For 6 crystals of space group P4/nmm, elastic constant C12, lattice parameter c and band gap were calculated with LDA using VASP. The results are listed below. The mean atomic mass column is derived from the formula and was not calculated.

\begin{tabular}{lrrrr}
\hline
crystal & C12 (GPa) & mean atomic mass (u) & c (Å) & band gap (eV) \\
\hline
SrClF & 35.90 & 47 & 6.81 & 5.5 \\
BaLiTeF & 21.32 & 73 & 9.39 & 2.5 \\
BaClF & 32.98 & 64 & 7.08 & 5.1 \\
KNaTe & 8.59 & 63 & 8.11 & 2.0 \\
PbClF & 54.39 & 87 & 7.07 & 3.2 \\
CaClF & 43.32 & 32 & 6.63 & 5.3 \\
\hline
\end{tabular}

PbClF has the highest elastic constant C12, 54.39 GPa, and KNaTe the lowest, 8.59 GPa. Lattice parameter c and elastic constant C12 tend to move in opposite directions: where lattice parameter c is larger, elastic constant C12 is usually lower. BaLiTeF and KNaTe do not fit this pattern. Lattice parameter c is larger for BaLiTeF (9.39 Å against 8.11 Å), while its elastic constant C12 is higher (21.32 GPa against 8.59 GPa). Going down the group gives a falling elastic constant C12 at every step: CaClF 43.32 GPa, SrClF 35.90 GPa, BaClF 32.98 GPa.

Calculations with LDA usually give band gaps below the measured ones.